For 7 crystals of space group Pm, the table gives the formation energy, density and volume per atom. These are calculated values, obtained with rev-vdW-DF2 in VASP. The mean atomic mass is fixed by the composition, so it is given here without any calculation.

```
crystal,mean atomic mass (u),formation energy (eV/atom),density (g/cm³),volume per atom (Å³)
TiSnTe2Se2,96.62,-0.541,5.913,27.1
CdSn5O6,66.83,-1.353,6.246,17.8
NbW3Se2S6,82.89,-0.790,7.195,19.1
W3MoTe6S2,123.10,-0.309,8.415,24.3
ReWSe2S2,98.69,-0.558,8.505,19.3
Re2W2Te7Se,142.69,-0.064,9.387,25.2
W4Te5Se3,134.19,-0.217,9.444,23.6
```

The volume per atom is largest for TiSnTe2Se2, at 27.1 Å³, and smallest for CdSn5O6, at 17.8 Å³. There is a tendency for the volume per atom and the formation energy to rise together: crystals with a larger volume per atom usually have a higher formation energy.

TiSnTe2Se2 and W4Te5Se3 go against this. Although TiSnTe2Se2 has the larger volume per atom of the two (27.1 Å³ and 23.6 Å³), its formation energy of -0.541 eV/atom is lower than the -0.217 eV/atom of W4Te5Se3. Splitting the table in two, we find a mean volume per atom of 25.1 Å³ for the 4 crystals that contain tellurium and of 18.7 Å³ for the rest.